Effective hole mass and lattice parameter a of crystals with the rock-salt structure

CP2K 2026.2 was used with PBE+D3(BJ) to calculate effective hole mass and lattice parameter a. The calculations cover 6 crystals with the rock-salt structure. The table below gives the results.

| crystal | hole mass (mₑ) | a (Å) |
|---|---|---|
| MgO | 0.860 | 4.25 |
| AgCl | 0.692 | 5.53 |
| NaBr | 0.969 | 5.93 |
| SrS | 0.509 | 6.02 |
| SrSe | 0.403 | 6.23 |
| BaTe | 0.280 | 6.99 |

The largest effective hole mass in the table is that of NaBr, 0.969 mₑ. The smallest is that of BaTe, 0.280 mₑ. In this table, a larger effective hole mass tends to go with a smaller lattice parameter a. The tendency has exceptions. The tendency does not hold for every pair. For NaBr, the effective hole mass is larger than for MgO (0.969 mₑ and 0.860 mₑ), but the lattice parameter a is larger (5.93 Å and 4.25 Å).